# Computed density and volume per atom of selected crystals that contain bismuth

This file covers 14 crystals that contain bismuth. Their density and volume per atom are results of calculations with PBEsol in VASP 6.6.1, not measured values. The mean atomic mass is not a calculated result. It follows directly from the chemical formula.

| crystal | structure | mean atomic mass (u) | density (g/cm³) | volume per atom (Å³) |
|---|---|---|---|---|
| MoBi | WC type | 152.47 | 23.8 | 10.6 |
| KBiO3 | cubic perovskite | 59.21 | 6.6 | 14.9 |
| GeBi2O4 | P-42m | 79.23 | 7.0 | 18.8 |
| BBi | P6_3mc | 109.89 | 9.0 | 20.2 |
| Rb2InBiF6 | I4/m | 60.87 | 4.8 | 21.0 |
| WBi | rock salt | 196.41 | 14.5 | 22.4 |
| CsMgBiO3 | R3m | 69.03 | 5.0 | 22.8 |
| BiSe | CsCl type | 143.98 | 9.8 | 24.3 |
| Sn3Bi | Fm-3m | 141.28 | 8.6 | 27.4 |
| ZnBi3 | Cu3Au type | 173.08 | 10.5 | 27.4 |
| Bi2Te2Se | R-3m | 150.43 | 7.5 | 33.3 |
| YBi3P4 | P-43m | 104.97 | 4.6 | 37.6 |
| Cs3Bi | Fm-3m | 151.93 | 5.2 | 48.5 |
| In3Bi | ReO3 type | 138.36 | 4.1 | 55.4 |

Values of the density lie between 4.1 g/cm³, for In3Bi, and 23.8 g/cm³, for MoBi. Across the table, the mean atomic mass mostly rises with the density, though not in every case. The tendency does not hold for KBiO3 and In3Bi. Although the density of KBiO3 is higher (6.6 g/cm³ compared with 4.1 g/cm³), its mean atomic mass, 59.21 u, is lower than that of In3Bi, 138.36 u. Density is the mean atomic mass divided by the volume per atom. For In3Bi the volume per atom is 55.4 Å³ and for KBiO3 it is 14.9 Å³, and this larger volume makes In3Bi less dense than KBiO3 despite its heavier atoms.